# Table of mean nearest-neighbour distance and surface energy: films with (110) faces that contain copper

The table gives mean nearest-neighbour distance and surface energy for 16 films with (110) faces that contain copper, calculated with PBE in VASP 6.6.1.

```
crystal          crystal structure    film  mean nearest-neighbour distance (Å)  surface energy (J/m²)
InCuTe2(110)                 I-42d   4.5 Å                                 2.61                   0.24
CuSe2(110)                    Pa-3   4.4 Å                                 2.36                   0.25
ZnCuSn(110)                   Fmmm   6.8 Å                                 2.58                   0.61
Zn2CuAg(110)                P4/mmm   8.5 Å                                 2.59                   0.95
Al2NiCu2Ag(110)               P4mm   8.6 Å                                 2.52                   1.09
CoCu2(110)                fluorite   3.9 Å                                 2.40                   1.12
AlCoCu(110)           half-Heusler   3.9 Å                                 2.39                   1.17
ScInCu2(110)               Heusler   4.5 Å                                 2.74                   1.21
AlNiCu(110)           half-Heusler   7.9 Å                                 2.37                   1.24
Al2Cu(110)            antifluorite   6.1 Å                                 2.50                   1.24
ZnNiCuPt(110)                 Pmm2   6.5 Å                                 2.57                   1.30
CuPt3(110)                    Pmmm   6.8 Å                                 2.70                   1.46
ZnCu4(110)                    I4/m  12.3 Å                                 2.53                   1.55
FeCu3(110)                  P4/mmm   3.6 Å                                 2.48                   1.60
TiCoCu2(110)                  Pmmm   6.5 Å                                 2.41                   1.63
NiCu2(110)                    C2/m   7.4 Å                                 2.45                   1.77
```

- Mean nearest-neighbour distance ranges from 2.36 Å for CuSe2(110) to 2.74 Å for ScInCu2(110).
- Knowing the mean nearest-neighbour distance of a crystal here says little about its surface energy.
- With mean nearest-neighbour distance 2.36 Å for CuSe2(110) and 2.37 Å for AlNiCu(110), the two are close, yet their surface energies differ clearly: 0.25 J/m² against 1.24 J/m².